**Single layers: electron affinity and ionisation energy**

This memo reports electron affinity and ionisation energy for 11 single layers. All values come from HSE03 calculations in VASP. These calculations use structures previously relaxed with PBEsol.

```
crystal      electron affinity (eV)  ionisation energy (eV)
GeO                             3.1                    6.08
TiCdBr6                         5.2                    7.66
ZrS3                            4.7                    6.41
CdPbO2                          2.2                    4.51
PbO                             1.8                    5.14
ZrHf3Se7S                       5.0                    5.92
ZrHf2S6                         5.1                    6.79
GeSnPCl                         4.3                    5.68
MoTe2                           3.6                    5.10
HfS3                            4.7                    6.38
Zr2Hf4Se11S                     5.0                    5.93
```

The ionisation energy ranges from 4.51 eV for CdPbO2 up to 7.66 eV for TiCdBr6. A larger electron affinity usually goes with a higher ionisation energy in this set. One exception is ZrHf3Se7S compared with GeO. Its electron affinity is larger (5.0 eV against 3.1 eV), while its ionisation energy is lower (5.92 eV against 6.08 eV). Splitting the table, the 3 crystals that contain oxygen give a mean ionisation energy of 5.24 eV, the remaining ones 6.23 eV.